Band gaps across crystals of three elements

The table below lists the band gaps of 11 crystals of three elements, calculated with G0W0@LDA in ABINIT 10.8.3. All calculations start from structures that had already been relaxed with PBEsol. Keep in mind that the mean atomic mass comes straight from the formula, not from the calculations.

\begin{tabular}{lrrr}
\hline
crystal & structure & band gap (eV) & mean atomic mass (u) \\
\hline
SrClF & P4/nmm & 8.94 & 47.36 \\
GaPO4 & I-4 & 7.95 & 27.45 \\
ScTaO4 & Cmmm & 4.31 & 48.32 \\
LiNbO3 & Amm2 & 4.20 & 29.57 \\
NaNbO3 & Amm2 & 3.61 & 32.78 \\
SrSnO3 & cubic perovskite & 3.22 & 50.87 \\
Ag4SO & P-43m & 1.79 & 79.92 \\
NaMgAs & P4/nmm & 1.62 & 40.74 \\
Ga2AsP & P-4m2 & 1.60 & 61.34 \\
Rb2PtC2 & P-3m1 & 1.57 & 78.01 \\
TiNiGe & half-Heusler & 0.98 & 59.73 \\
\hline
\end{tabular}

Of all the crystals listed, SrClF comes out with the largest band gap (8.94 eV), while TiNiGe has the smallest (0.98 eV). In general, where the mean atomic mass is higher, the band gap is smaller, with some exceptions. SrClF and LiNbO3 go against this: SrClF has a mean atomic mass of 47.36 u and LiNbO3 one of 29.57 u, but the band gap is 8.94 eV for SrClF and 4.20 eV for LiNbO3, so that of SrClF is larger.